HSE06 calculations in VASP give the minimum direct gaps shown below for 9 crystals of three elements. These calculations use structures relaxed with r2SCAN. The mean atomic mass is taken from the formula rather than computed.

```
crystal    structure  minimum direct gap (eV)  mean atomic mass (u)
NbAlO4          Pbcn                      4.3                  30.6
Al2GaP3        I-4m2                      2.6                  36.1
ZnSiP2         I-42d                      2.0                  38.9
AlGa4P5          R3m                      2.7                  46.1
WSnO5           I4mm                      3.9                  54.6
Mg3ZnSe4       P-43m                      3.2                  56.8
Ge2Sb2Se5         Cm                      0.4                  87.1
K2SnI6         Fm-3m                      0.8                 106.5
Y4Sb2Te3       P-43m                      0.5                 109.1
```

Broadly, a crystal with a larger minimum direct gap has a lower mean atomic mass. Compared with Al2GaP3, WSnO5 has a larger minimum direct gap (3.9 eV, 2.6 eV) and still a higher mean atomic mass (54.6 u, 36.1 u). In a further exception, the minimum direct gap of Mg3ZnSe4 is larger than that of ZnSiP2, 3.2 eV against 2.0 eV, while its mean atomic mass is higher, 56.8 u against 38.9 u. Values of minimum direct gap run from 0.4 eV (Ge2Sb2Se5) up to 4.3 eV (NbAlO4). Averaged over the 3 crystals that contain aluminium, the minimum direct gap is 3.2 eV. For the rest it is 1.8 eV.